Calculations with MACE-MPA-0 in MACE give the Debye temperature and maximum zone-centre phonon frequency without LO shift for the 16 crystals that contain copper in the table below.

| crystal | elastic Debye temperature (K) | max. phonon at Γ, no LO shift (cm⁻¹) |
|---|---|---|
| AlCuO2 (P3m1) | 420.3 | 785.6 |
| CoNiCu2 (P4mm) | 420.2 | 248.9 |
| Al2CuRu (Cmme) | 419.5 | 462.0 |
| CoCuPd (P-3m1) | 371.7 | 234.7 |
| MnCu3 (Cu3Au type) | 339.2 | 224.6 |
| NbCu6Mo (P4/mmm) | 305.2 | 232.5 |
| Ga3CuP2Te2 (P-4m2) | 272.9 | 330.7 |
| Cu4AgSn (C2) | 240.2 | 197.1 |
| Ni3CuSn2 (P-6m2) | 233.0 | 230.5 |
| CuAgAsS3 (Cc) | 221.8 | 325.6 |
| CuAg7 (Fm-3m) | 218.3 | 165.3 |
| AlCuTe2 (R3m) | 205.1 | 324.1 |
| Cu2Ag10Sn3Sb (Pm) | 165.7 | 140.7 |
| CuAu2Sn3 (C2/m) | 162.6 | 179.1 |
| CuAuSnBi (P3m1) | 152.0 | 167.9 |
| InCuSnBi (P3m1) | 127.7 | 124.7 |

On the whole, the maximum zone-centre phonon frequency without LO shift is higher where the Debye temperature is higher, although this is a tendency and not a strict rule. MnCu3 and CuAgAsS3 go against the tendency. Although the Debye temperature of MnCu3 is higher (339.2 K versus 221.8 K), its maximum zone-centre phonon frequency without LO shift is lower than that of CuAgAsS3 (224.6 cm⁻¹ versus 325.6 cm⁻¹). Of the crystals in the table, 3 contain aluminium. Their mean maximum zone-centre phonon frequency without LO shift is 523.9 cm⁻¹, while that of the others is 215.6 cm⁻¹. Take AlCuO2 and CoNiCu2: their Debye temperatures (420.3 K and 420.2 K) are close, while their maximum zone-centre phonon frequencies without LO shift (785.6 cm⁻¹ and 248.9 cm⁻¹) are clearly apart. The maximum zone-centre phonon frequency without LO shift ranges from 124.7 cm⁻¹ for InCuSnBi up to 785.6 cm⁻¹ for AlCuO2.